**Table of volume per atom and formation energy for crystals of three elements**

The data set covers 9 crystals of three elements. For each crystal it gives volume per atom and formation energy, calculated with LDA using CP2K.

```
crystal    structure  volume per atom (Å³)  formation energy (eV/atom)
InBSb2         P-4m2                  24.8                      0.3863
In2BiSb3       P-6m2                  27.4                      0.0965
In2PN            R3m                  19.8                     -0.0299
Sb2Te2Se        C2/m                  29.0                     -0.0849
GaBP2            R3m                  15.4                     -0.1838
Hg3Pb2Se5      I-4m2                  31.3                     -0.1842
Bi6Te5Se        P3m1                  32.3                     -0.1992
GaIn2As3        Imm2                  25.7                     -0.2400
TiInP2        P4/mmm                  17.6                     -0.4021
```

The formation energy ranges from -0.4021 eV/atom for TiInP2 to 0.3863 eV/atom for InBSb2. The formation energies and the volumes per atom in this table are not clearly related. GaBP2 and Hg3Pb2Se5 have nearly the same formation energy, -0.1838 eV/atom and -0.1842 eV/atom. Their volumes per atom differ clearly, at 15.4 Å³ and 31.3 Å³. Expect small errors from LDA. Volumes come out slightly small, and densities slightly high.